Calculated density of states near the Fermi level and work function of films that contain niobium

Using PySCF with PBE, the density of states near the Fermi level and work function were calculated for 11 films that contain niobium, and the table below gives the values. All calculations start from structures relaxed earlier with PBEsol.

| crystal | crystal structure | film | DOS within 0.2 eV of the Fermi level (states/eV per atom) | work function (eV) |
|---|---|---|---|---|
| NbPSe(001) | Immm | 18.6 Å | 0.500 | 5.1 |
| Nb3Au2(001) | I4/mmm | 22.7 Å | 0.765 | 4.8 |
| TaNbAsP(100) | Imm2 | 5.0 Å | 0.713 | 4.7 |
| NbW2Si6(001) | Fmmm | 6.8 Å | 0.618 | 4.6 |
| NbW(010) | Cmmm | 11.3 Å | 0.775 | 4.6 |
| NbSi2(0001) | P6_222 | 4.4 Å | 0.764 | 4.5 |
| Ta2NbC3(10-10) | P-3m1 | 5.4 Å | 0.355 | 4.3 |
| NbWSi4(010) | P2_1/m | 6.9 Å | 0.652 | 4.3 |
| Nb2WMo2(0001) | R-3m | 9.2 Å | 0.882 | 4.0 |
| NbC(110) | rock salt | 12.6 Å | 0.439 | 3.9 |
| Nb2Mo9(111) | – | 10 Å, Nb at the surface | 1.000 | 3.6 |

NbPSe(001) has the largest work function in the table, 5.1 eV, and Nb2Mo9(111) the smallest work function, 3.6 eV. Here, work function and density of states near the Fermi level vary without any clear connection between them.